Calculated lattice parameter c and band gap for crystals of space group Cmm2 that contain phosphorus

Here are 6 crystals of space group Cmm2 that contain phosphorus, and for each one we've got the lattice parameter c and band gap, computed with PBE using VASP.

```
crystal,c (Å),band gap (eV)
Y3ZnTlAs2P2,6.5604,1.0
In4As3P,6.1286,0.0
Ga2In2SbP3,5.9481,0.0
Ga2In2AsP3,5.8230,0.4
Al2In2AsP3,5.7889,1.2
AlIn3P2N2,5.3382,0.0
```

Between band gap and lattice parameter c there's no clear relation in this table.